Calculations with PBEsol in VASP give the ionisation energy, electron affinity, band gap and surface energy of the 12 films with (100) faces that contain carbon listed below.

\begin{tabular}{lrrrrrr}
\hline
crystal & crystal structure & film & ionisation energy (eV) & electron affinity (eV) & band gap (eV) & surface energy (J/m²) \\
\hline
Si3GeC2(100) & Imm2 & 9.4 Å & 5.3 & 4.80 & 0.507 & 1.561 \\
Si2GeC(100) & Pmn2\_1 & 8.1 Å & 4.9 & 4.66 & 0.219 & 0.838 \\
Si3C(100) & Pmn2\_1 & 10.0 Å & 4.9 & 4.42 & 0.442 & 1.254 \\
Si5C(100) & Imm2 & 3.5 Å & 5.2 & 4.37 & 0.836 & 1.119 \\
Si5Ge2C3(100) & C2 & 11.4 Å & 4.6 & 4.28 & 0.297 & 1.798 \\
Si4SnC(100) & Imm2 & 3.6 Å & 5.1 & 4.03 & 1.049 & 0.855 \\
Si2Ge2SnC(100) & Imm2 & 3.6 Å & 4.8 & 4.01 & 0.789 & 0.734 \\
Zr4As4C(100) & I4/mmm & 4.6 Å & 4.4 & 3.79 & 0.568 & 0.682 \\
KLaC2O6(100) & Pmn2\_1 & 7.7 Å & 5.8 & 2.37 & 3.409 & 0.742 \\
Li2CN2(100) & I4/mmm & 5.5 Å & 4.9 & 1.44 & 3.434 & 0.394 \\
Sr2CN2Cl2(100) & C2/m & 9.5 Å & 4.7 & 1.17 & 3.527 & 0.725 \\
KC(100) & Immm & 7.0 Å & 3.9 & 0.93 & 2.922 & 0.311 \\
\hline
\end{tabular}

The largest band gap belongs to Sr2CN2Cl2(100) (3.527 eV), the smallest band gap to Si2GeC(100) (0.219 eV). As a rule, though not without exceptions, a larger electron affinity goes with a smaller band gap in this table.

Si3GeC2(100) and Si5Ge2C3(100) go against the tendency. With 4.80 eV against 4.28 eV, the electron affinity of Si3GeC2(100) is larger, while its band gap, 0.507 eV, is larger than that of Si5Ge2C3(100), 0.297 eV. The 7 crystals that contain silicon have a mean band gap of 0.591 eV, the others one of 2.772 eV.